The minimum direct gap, electron affinity and ionisation energy of 9 films with (111) faces are given below. Each value is a calculated result. The calculations used PBEsol in Quantum ESPRESSO.

```
crystal,crystal structure,film,minimum direct gap (eV),electron affinity (eV),ionisation energy (eV)
C(111),diamond,"6.2 Å, H-capped",2.920,0.9,3.8
Li2O(111),–,"13 Å, Li at the surface",3.066,0.9,4.0
Ge(111),diamond,"6.6 Å, H-capped",0.656,4.0,4.6
Li2S(111),antifluorite,9.9 Å,3.586,1.1,4.7
Sn(111),diamond,"7.5 Å, H-capped",0.299,4.4,4.7
Si(111),diamond,"15.7 Å, H-capped",1.612,3.9,4.7
Ag2O(111),–,"11 Å, O at the surface",0.389,4.7,5.1
Ge3Cl(111),–,"10 Å, H-capped, Cl at the surface",0.244,5.6,5.8
SrF2(111),–,"10 Å, F at the surface",6.588,1.2,7.7
```

Crystals with a larger minimum direct gap mostly have a smaller electron affinity. This is a tendency, not a strict rule. An exception: SrF2(111) has a minimum direct gap of 6.588 eV, above the 2.920 eV of C(111). Its electron affinity, 1.2 eV, is larger than the 0.9 eV of C(111).